Calculated electronic permittivity and minimum direct gap of crystals of four elements

The table below holds the electronic permittivity and minimum direct gap of 8 crystals of four elements, obtained from LDA calculations performed in VASP 6.6.1. Prior relaxation of the structures used PBEsol. Mean atomic masses follow from the composition and are not outputs of the calculations.

```
crystal,structure,electronic relative permittivity,mean atomic mass (u),minimum direct gap (eV)
MgSc2HfO6,R3,4.4,38.9,4.5
Lu2MgHfO6,R3,4.2,64.9,4.5
Li2TaNbO6,Amm2,3.4,38.4,3.4
LaYSc2O6,I-42m,5.1,41.4,3.2
ScGaIn2O6,R3,4.7,44.0,2.6
ZrTiPb2O6,Pmm2,6.5,64.9,2.2
AlIn2B3N6,P31m,6.3,31.1,2.0
ScGaInN3,P3m1,9.4,45.3,1.8
```

Crystals with a larger minimum direct gap tend to have a lower electronic permittivity. MgSc2HfO6 departs from this trend: its minimum direct gap of 4.5 eV exceeds the 3.4 eV of Li2TaNbO6, yet its electronic permittivity of 4.4 is higher than the 3.4 of Li2TaNbO6. ScGaInN3 has the highest electronic permittivity in the table at 9.4, while Li2TaNbO6 has the lowest at 3.4. The mean electronic permittivity is 6.8 among the 3 crystals that contain indium and 4.7 among the others.